The table lists the mean nearest-neighbour distance and in-plane Young's modulus of 9 single layers that contain iodine, all calculated with PBEsol in GPAW 26.7.0.

```
crystal      mean nearest-neighbour distance (Å)  in-plane Young's modulus (N/m)
PbIBr                                     3.0888                            14.1
SnIBr                                     3.0390                            15.3
GeI2                                      2.9786                            24.9
GeIBr                                     2.8601                            25.1
MnI2                                      2.8510                            30.0
FeI2                                      2.7752                            36.9
GeSnPI                                    2.6271                            63.4
Ge2Sn2P2IBr                               2.6012                            63.4
Zn2PI                                     2.3929                            61.3
```

In general, a higher in-plane Young's modulus goes with a smaller mean nearest-neighbour distance in this table. An exception is GeSnPI against Zn2PI: GeSnPI has the higher in-plane Young's modulus of the two (63.4 N/m against 61.3 N/m), yet its mean nearest-neighbour distance of 2.6271 Å is larger than that of Zn2PI (2.3929 Å).